Listed below are 14 crystals of three elements together with their formation energy and density. These quantities were computed with PBEsol, and the calculations were run in VASP 6.6.1.

\begin{tabular}{lrrr}
\hline
crystal & structure & formation energy (eV/atom) & density (g/cm³) \\
\hline
TiAl3C3 & P6\_3/mmc & -0.29 & 3.6 \\
Al4NiCu & Cmmm & -0.22 & 4.1 \\
SiGeC & Imm2 & 0.40 & 4.4 \\
Y2AlN3 & R3 & -1.47 & 4.6 \\
ZnBeSe2 & Pmn2\_1 & -0.71 & 4.9 \\
Ge2SnSe3 & P3m1 & -0.30 & 6.0 \\
VCrB2 & Cm & -0.74 & 6.1 \\
Sn4TeSe3 & R-3m & -0.40 & 6.3 \\
MgPbO3 & cubic perovskite & -0.89 & 6.4 \\
V3Ga2N & P4\_132 & -0.71 & 7.3 \\
Hg4SeS3 & P3m1 & -0.17 & 7.7 \\
LuWO4 & Cmmm & -2.67 & 9.4 \\
AlWN2 & P-6m2 & -0.55 & 10.4 \\
YCoIr4 & Cmmm & -0.24 & 15.8 \\
\hline
\end{tabular}

Within this table, the density and the formation energy show no clear relation to each other. The highest formation energy in the table belongs to SiGeC, with 0.40 eV/atom. The lowest formation energy is that of LuWO4, with -2.67 eV/atom.